Crystals that contain tin: calculated minimum direct gaps

Using GPAW 26.7.0 with PBEsol, the minimum direct gaps were calculated for 11 crystals that contain tin, and the table below presents them side by side. It should be kept in mind that the geometries come from a prior relaxation with PBE. The mean atomic mass given in the table is not a result of the calculations but follows directly from the chemical formula.

| crystal | mean atomic mass (u) | minimum direct gap (eV) |
|---|---|---|
| Cd2SnO4 (Pbam) | 58.2 | 0.31 |
| Ca2TiSnO6 (Amm2) | 34.3 | 3.19 |
| Sr2TiSnO6 (Fm-3m) | 43.8 | 3.10 |
| K2SnBr6 (P4/mnc) | 75.1 | 1.50 |
| Si2GeSnO8 (Pmmm) | 31.3 | 1.95 |
| BaSrZrSnO6 (I-4) | 53.1 | 3.72 |
| ScTaPd2Sn2 (R3m) | 112.7 | 1.09 |
| K2SnBr6 (Fm-3m) | 75.1 | 1.14 |
| Si3SnO8 (R3m) | 27.6 | 3.07 |
| TaAlSn2O6 (P4/mmm) | 54.1 | 1.14 |
| ZnSnO3 (Ibam) | 46.4 | 1.38 |

The two ends of the table in minimum direct gap are BaSrZrSnO6, with 3.72 eV, and Cd2SnO4, with 0.31 eV, the former having the largest minimum direct gap and the latter the smallest minimum direct gap. A general trend links the two properties, in that a larger minimum direct gap usually comes with a lower mean atomic mass.

Compare BaSrZrSnO6 with Si2GeSnO8: BaSrZrSnO6 has the larger minimum direct gap, 3.72 eV against 1.95 eV, while its mean atomic mass of 53.1 u is higher than the 31.3 u of Si2GeSnO8. Among the crystals in the table, 8 contain oxygen. Their mean minimum direct gap is 2.23 eV, whereas the mean for the others is 1.24 eV.